Maximum gap near the Fermi level and maximum atomic spin moment for a set of point defects in crystals that contain aluminium: calculated values

The following table contains 7 point defects in crystals that contain aluminium. For each, the maximum gap near the Fermi level and maximum atomic spin moment were computed with LDA in CP2K 2026.2. Prior to these calculations, all structures were relaxed with r2SCAN.

| crystal | crystal structure | defect | max. gap near the Fermi level (eV) | max. spin moment of an atom (μB) |
|---|---|---|---|---|
| AlGa2InO6 | R3 | Cd-doped, cell of 40 atoms | 1.96 | 0.151 |
| Al2O3 | R-3c | Hg-doped, cell of 70 atoms | 4.12 | 0.159 |
| AlN | zinc blende | Zn-doped, cell of 54 atoms | 2.91 | 0.169 |
| AlBN2 | P3m1 | Ge-doped, cell of 36 atoms | 2.05 | 0.404 |
| ScAl2GaN4 | Pm | N interstitial, cell of 33 atoms | 1.81 | 0.408 |
| K2NaAlF6 | Fm-3m | Al vacancy, cell of 39 atoms | 5.68 | 0.493 |
| GaAlN2 | Cm | Ga vacancy (site 1 of 3), cell of 35 atoms | 2.23 | 0.676 |

- No clear relation between the maximum gap near the Fermi level and the maximum atomic spin moment can be seen in this table.
- The mean maximum gap near the Fermi level is 2.00 eV for the 3 crystals that contain gallium and 3.69 eV for all other crystals in the table.
- The maximum gap near the Fermi level ranges from 1.81 eV for the N interstitial in ScAl2GaN4 to 5.68 eV for the Al vacancy in K2NaAlF6.